## Comparison of crystals that contain tantalum by density and mean nearest-neighbour distance

For 13 crystals that contain tantalum, the density and mean nearest-neighbour distance given below were calculated with PET-OMat-S in UPET 0.3.1. The column of mean atomic mass is fixed by the composition and does not depend on the calculations.

```
crystal             density (g/cm³)  mean atomic mass (u)  mean nearest-neighbour distance (Å)
Mg4Ta2O9 (P-3c1)               6.01                  40.2                               1.9836
TaSiGe2 (P-4m2)                6.30                  88.6                               2.4530
Sr2TaAlO6 (C2/m)               6.55                  47.9                               2.1062
NaLaTaFeO6 (F-43m)             6.82                  49.5                               2.1113
TaNbO4 (P2_1/c)                7.69                  56.3                               2.0310
TiTaSi2 (Pmc2_1)               7.83                  71.2                               2.4973
ZrHf2TaSi4 (Pmm2)              8.84                  92.7                               2.6758
TiTaC (Cmmm)                   9.74                  80.3                               2.1363
TiTaN (Cmmm)                  10.34                  80.9                               2.0866
HfTa2CrW2 (C2/m)              15.35                 160.0                               2.7176
Ta2Pt (I4/mcm)                17.38                 185.7                               2.6988
TaW (Amm2)                    17.72                 182.4                               2.7644
Ta2W3 (R-3m)                  17.95                 182.7                               2.7661
```

No crystal in the table exceeds Ta2W3 in density, at 17.95 g/cm³, and none falls below Mg4Ta2O9, at 6.01 g/cm³. Crystals with a higher mean atomic mass tend to have a higher density as well. Compared with TaNbO4, TaSiGe2 has a higher mean atomic mass (88.6 u against 56.3 u) but a lower density (6.30 g/cm³ against 7.69 g/cm³), contrary to the trend. Density is mean atomic mass divided by volume per atom, so the roomier packing of TaSiGe2 (23.4 Å³ per atom, against 12.2 Å³ for TaNbO4) makes it less dense than TaNbO4 even though its atoms are heavier. Crystals that contain tungsten, 3 in number, average 17.01 g/cm³ in density, while the remainder average 8.75 g/cm³.